Table of volume per atom and formation energy for crystals of space group P-42m

Listed are 10 crystals of space group P-42m with their volume per atom and formation energy, as calculated by PBE in VASP 6.6.1.

```
crystal      volume per atom (Å³)  formation energy (eV/atom)
Li3PSe2S2                    21.6                       -0.85
MgZn5P4                      19.1                       -0.09
Al5Au4Sn3                    21.2                       -0.28
Zr2HfGeSe8                   23.5                       -0.88
Li6WSnS8                     28.0                       -0.88
Zr2HfTiS8                    20.2                       -1.25
Li8MgCo4Hg3                  15.2                        0.10
Zn3Cd3As4                    24.0                        0.05
HfSn3O8                      11.7                       -1.99
Zn2CdSb2P4                   25.1                        0.17
```

Values of the volume per atom range from 11.7 Å³ for HfSn3O8 to 28.0 Å³ for Li6WSnS8. No consistent tendency linking the volume per atom to the formation energy is observed in the table.

PBE usually gives volumes slightly larger than measured, and hence densities slightly too low.